This table lists the net spin moment per atom and formation energy of 12 crystals of space group Amm2 that contain fluorine. All values were calculated with PBE+U in VASP 6.6.1.

| crystal | net moment per atom (μB) | formation energy (eV/atom) |
|---|---|---|
| KV6O15F | 0.00 | −2.23 |
| Cs3Cd2CoF9 | 0.20 | −2.68 |
| KMn4Ag3F12 | 0.00 | −2.45 |
| V5FeO9F3 | 0.67 | −2.51 |
| V6AgO15F | 0.00 | −2.08 |
| RbCoF4 | 0.22 | −2.54 |
| V9FeO15F5 | 0.60 | −2.57 |
| Cr2O3F | 0.83 | −2.32 |
| NaV6O15F | 0.00 | −2.22 |
| Rb4MnCu3F12 | 0.18 | −2.52 |
| LiV6O15F | 0.00 | −2.23 |
| Mn6OF11 | 1.06 | −2.85 |

Crystals with a larger net spin moment per atom tend to have a lower formation energy. The tendency does not always hold. For Cr2O3F the net spin moment per atom is 0.83 μB, for Cs3Cd2CoF9 it is 0.20 μB. The formation energy of Cr2O3F is −2.32 eV/atom, which is higher than the −2.68 eV/atom of Cs3Cd2CoF9. Compare V5FeO9F3 with RbCoF4 as well. For V5FeO9F3, the net spin moment per atom is larger: 0.67 μB against 0.22 μB. The formation energy of V5FeO9F3 is higher all the same, with −2.51 eV/atom against −2.54 eV/atom.